Each row of the table is one of 17 crystals of space group P4/mmm. The columns give transverse speed of sound, elastic constant C44, formation energy and minimum optical phonon frequency, calculated with PET-OMAD-S and the program UPET.

| crystal | transverse speed of sound (km/s) | C44 (GPa) | formation energy (eV/atom) | min. optical phonon at Γ (cm⁻¹) |
|---|---|---|---|---|
| VPd | 3.496 | 137.3 | −0.22 | 176.94 |
| Hf2CN | 3.561 | 138.9 | −1.55 | 150.44 |
| TaW2Mo | 2.366 | 89.2 | −0.06 | 141.86 |
| RhRe | 3.260 | 213.2 | −0.08 | 130.63 |
| TiMoCN | 4.358 | 115.5 | −0.76 | 122.67 |
| Li2MgBi | 2.371 | 26.3 | −0.37 | 115.48 |
| TiTaMo2 | 1.713 | 21.2 | −0.11 | 113.84 |
| Ti2TaBi | 1.910 | 52.0 | −0.11 | 97.29 |
| K2PtCl4 | 1.587 | 8.1 | −1.37 | 82.33 |
| Ta2PtW | 2.006 | 105.7 | −0.28 | 74.62 |
| Ta2NbRu3 | 2.217 | 67.8 | −0.27 | 66.44 |
| GaPt6Sb | 1.728 | 57.3 | −0.33 | 58.48 |
| Ca2AsH | 3.249 | 21.9 | −0.93 | 55.57 |
| Ca6SbPCl6 | 3.088 | 18.3 | −1.98 | 53.07 |
| In2Pt8P | 1.845 | 54.1 | −0.43 | 43.96 |
| NaLiSc2Te4 | 2.347 | 20.7 | −1.05 | 36.01 |
| NaSc2AgTe4 | 2.066 | 15.1 | −0.84 | −50.87 |

A tendency appears when we sort by the minimum optical phonon frequency. As the minimum optical phonon frequency becomes higher, the elastic constant C44 mostly becomes higher. K2PtCl4 and In2Pt8P run against this tendency. Although K2PtCl4 has the higher minimum optical phonon frequency (82.33 cm⁻¹, compared with 43.96 cm⁻¹ for In2Pt8P), its elastic constant C44 of 8.1 GPa is lower than the 54.1 GPa of In2Pt8P.

We find the same kind of exception for TiTaMo2 and GaPt6Sb. Here TiTaMo2 has the higher minimum optical phonon frequency, 113.84 cm⁻¹ compared with 58.48 cm⁻¹. Its elastic constant C44 should then follow the tendency. Instead, the elastic constant C44 of TiTaMo2 is lower, at 21.2 GPa compared with 57.3 GPa for GaPt6Sb. The highest minimum optical phonon frequency in the table belongs to VPd, at 176.94 cm⁻¹. The lowest belongs to NaSc2AgTe4, at −50.87 cm⁻¹.

Look at the signs of the phonon frequencies in the table. A negative value marks an imaginary frequency. Such a frequency tells us that this form of the structure is not stable.